### Overview of the calculated band gap, electron affinity and mean nearest-neighbour distance of films that contain magnesium

Calculations with r2SCAN, carried out in VASP, provided the band gap, electron affinity and mean nearest-neighbour distance of the 12 films that contain magnesium given in the table.

```
crystal          crystal structure    film  band gap (eV)  electron affinity (eV)  mean nearest-neighbour distance (Å)
MgC2(001)                   I4/mmm  11.2 Å          2.652                   4.381                               1.5662
MgCdSe2(11-20)                 R3m   8.6 Å          2.473                   3.820                               2.5458
MgTe(10-10)                 P6_422   6.5 Å          2.389                   3.175                               2.7036
LiMgAs(110)           half-Heusler   6.6 Å          1.642                   3.083                               2.6049
KMgBi(100)                  P4/nmm   7.3 Å          0.722                   2.968                               3.1259
MgSe(110)              zinc blende   6.3 Å          3.173                   2.958                               2.5116
Mg2PCl(11-20)                P-6m2   9.0 Å          2.340                   2.849                               2.5663
MgScGaO4(11-20)                R3m   6.6 Å          3.787                   2.316                               1.9272
MgSiN2(010)                 Pna2_1  12.9 Å          3.542                   2.111                               1.7946
NaMgF3(001)                   Pnma  10.7 Å          6.861                   1.558                               2.0099
Mg2Ge3O8(100)                 C2/m   4.9 Å          3.864                   1.544                               1.8766
Mg5ZnO6(100)                  C2/m  12.7 Å          3.825                   1.387                               2.0933
```

The electron affinity is largest for MgC2(001) (4.381 eV) and smallest for Mg5ZnO6(100) (1.387 eV). Where the electron affinity is larger, the band gap is mostly smaller. This trend is not followed by MgC2(001) and KMgBi(100). For MgC2(001), the electron affinity is 4.381 eV and the band gap is 2.652 eV, while for KMgBi(100) they are 2.968 eV and 0.722 eV. Thus the electron affinity of MgC2(001) is larger, but its band gap is larger. Comparable values of the electron affinity are obtained for NaMgF3(001) and Mg2Ge3O8(100) (1.558 eV and 1.544 eV). Their band gaps, however, are clearly different: 6.861 eV for NaMgF3(001) and 3.864 eV for Mg2Ge3O8(100).